A comparison of change in volume per atom and distance to the site's neighbours across point defects in crystals that contain niobium

The table below lists the change in volume per atom and distance to the site's neighbours of 18 point defects in crystals that contain niobium, as calculated with LDA in VASP 6.6.1.

```
crystal,crystal structure,defect,change in volume (%),mean distance to neighbours (Å)
TaNb2CN2,C2,"P-doped, +2.4% biaxial strain in the (100) plane, cell of 24 atoms",1.982,2.359
Nb3Ga3N8,P-6,"In-doped, cell of 28 atoms",2.159,2.096
NbSi2C3,P3m1,16.7% B,1.741,2.070
TiNbCo4,F-43m,"Au-doped, cell of 24 atoms",3.121,2.440
TaNbMo2C2,P3m1,8.33% N,-0.034,2.095
NbN,I4_1md,5.56% Ge,3.269,2.373
TaNb3Co8,P-4m2,"Hf-doped, cell of 24 atoms",0.637,2.790
Nb6C5,C2/m,6.67% B,0.484,2.229
SrNbO3,P4/mbm,"P-doped, cell of 30 atoms",4.693,2.260
NbBO4,I4_1/amd,"W-doped, cell of 36 atoms",0.128,2.037
Nb3B2,P4/mbm,"O-doped, cell of 30 atoms",0.270,2.131
NbWSe2S2,P-6m2,12.5% As,-0.672,2.638
TaNbP2,Imm2,"Ge-doped, +0.5% biaxial strain in the (010) plane, cell of 36 atoms",0.505,2.565
TaNbCN,R3m,"P-doped, cell of 28 atoms",2.880,2.411
TiNb3Al2C2,P3m1,"B-doped, cell of 32 atoms",0.572,2.185
TaNb2VO10,Pm,5% N,0.479,1.984
TaNbO5,Pmn2_1,10% N,0.739,1.965
HfNbCN,R3m,"Ti-doped, cell of 28 atoms",-1.177,2.193
```

Within this set of crystals, the distance to the site's neighbours does not appear to depend on the change in volume per atom in any systematic way.